Summary of electron affinity, ionisation energy and band gap for films that contain selenium

The table lists the electron affinity, ionisation energy and band gap of 7 films that contain selenium, calculated with RPBE in GPAW 26.7.0. The structures had been relaxed beforehand with r2SCAN.

```
crystal         crystal structure    film  electron affinity (eV)  ionisation energy (eV)  band gap (eV)
Li2Se(110)           antifluorite  12.8 Å                     1.5                     5.0           3.43
ZnHgSe2(11-20)               P3m1   4.1 Å                     3.4                     5.6           2.23
HfSe2(001)                 P2_1/c   6.6 Å                     4.5                     6.0           1.46
PbSe(110)               rock salt   8.8 Å                     3.3                     4.5           1.17
SnPb2Se3(100)                Immm   8.5 Å                     3.2                     4.2           0.97
HfTiSe4(010)               P2_1/m   7.7 Å                     5.0                     5.8           0.83
Hg2TeSe(11-20)                R3m   6.9 Å                     4.1                     4.9           0.79
```

A higher ionisation energy tended to go with a larger electron affinity. One exception was Li2Se(110): its ionisation energy was higher than that of PbSe(110) (5.0 eV against 4.5 eV), yet its electron affinity was smaller (1.5 eV against 3.3 eV). The electron affinity ranged from 1.5 eV for Li2Se(110) to 5.0 eV for HfTiSe4(010).